We look at the surface energy and work function of 6 films with (111) faces. The numbers are calculated, not measured. The method is PBEsol, and the program is Quantum ESPRESSO.

| crystal | crystal structure | film | surface energy (J/m²) | work function (eV) |
|---|---|---|---|---|
| NiCu3(111) | Cu3Au type | 8.2 Å | 1.84 | 4.997 |
| PdSb2(111) | Pa-3 | 7.5 Å | 1.02 | 4.256 |
| La3Mg(111) | Cu3Au type | 8.7 Å | 0.83 | 3.103 |
| NiSi2(111) | fluorite | 12.4 Å | 1.20 | 4.556 |
| VIr3(111) | Cu3Au type | 11.0 Å | 2.90 | 5.403 |
| Al(111) | fcc | 7.0 Å | 0.93 | 3.981 |

The range of the surface energy runs from 0.83 J/m² for La3Mg(111) to 2.90 J/m² for VIr3(111). Ordering by surface energy reproduces the order by work function exactly.